### Crystals with the half-Heusler structure: lattice parameter a, density and elastic constant C13

For 6 crystals with the half-Heusler structure, the table gives the lattice parameter a, density and elastic constant C13 as calculated with PET-OMat-S in UPET.

```
crystal  a (Å)  density (g/cm³)  C13 (GPa)
PdPtSi    5.73           11.632     155.45
CoPtGe    5.67           11.892     124.43
PtIrGe    5.82           15.481     121.70
CoPtSi    5.51           11.189     119.08
PdRuGe    5.80            9.534     113.55
PtIrSi    5.68           15.048     109.47
```

The density and the elastic constant C13 show no clear relation in this table. Looking at the elastic constant C13 column, the highest value belongs to PdPtSi (155.45 GPa) and the lowest to PtIrSi (109.47 GPa).